We calculated the density, lattice parameter b and mean nearest-neighbour distance of 8 crystals of space group Pna2_1 with CHGNet 0.3.0 in the chgnet package. The results are collected in the table. The column with the mean atomic mass follows from the formula alone.

```json
[
  {"crystal": "LiInSe2", "density (g/cm³)": 4.3, "mean atomic mass (u)": 69.93, "b (Å)": 8.4143, "mean nearest-neighbour distance (Å)": 2.59},
  {"crystal": "ZnSnN2", "density (g/cm³)": 6.3, "mean atomic mass (u)": 53.03, "b (Å)": 6.8299, "mean nearest-neighbour distance (Å)": 2.08},
  {"crystal": "ZnGeN2", "density (g/cm³)": 5.9, "mean atomic mass (u)": 41.51, "b (Å)": 6.4666, "mean nearest-neighbour distance (Å)": 1.92},
  {"crystal": "Ga2O3", "density (g/cm³)": 5.9, "mean atomic mass (u)": 37.49, "b (Å)": 8.8069, "mean nearest-neighbour distance (Å)": 1.90},
  {"crystal": "ZnSiN2", "density (g/cm³)": 4.8, "mean atomic mass (u)": 30.37, "b (Å)": 6.3096, "mean nearest-neighbour distance (Å)": 1.83},
  {"crystal": "Sc2O3", "density (g/cm³)": 3.6, "mean atomic mass (u)": 27.58, "b (Å)": 9.2666, "mean nearest-neighbour distance (Å)": 2.02},
  {"crystal": "Al2O3", "density (g/cm³)": 3.6, "mean atomic mass (u)": 20.39, "b (Å)": 8.3846, "mean nearest-neighbour distance (Å)": 1.82},
  {"crystal": "MgSiN2", "density (g/cm³)": 3.1, "mean atomic mass (u)": 20.10, "b (Å)": 6.4444, "mean nearest-neighbour distance (Å)": 1.84}
]
```

The mean nearest-neighbour distance and the mean atomic mass tend to rise together: a larger mean nearest-neighbour distance usually comes with a higher mean atomic mass. Sc2O3 does not follow this tendency: its mean nearest-neighbour distance is larger than that of Ga2O3 (2.02 Å compared with 1.90 Å), yet its mean atomic mass is lower (27.58 u compared with 37.49 u). The series ZnSiN2 1.83 Å, ZnGeN2 1.92 Å, ZnSnN2 2.08 Å differs in one element only, taken down its group, and the mean nearest-neighbour distance increases throughout.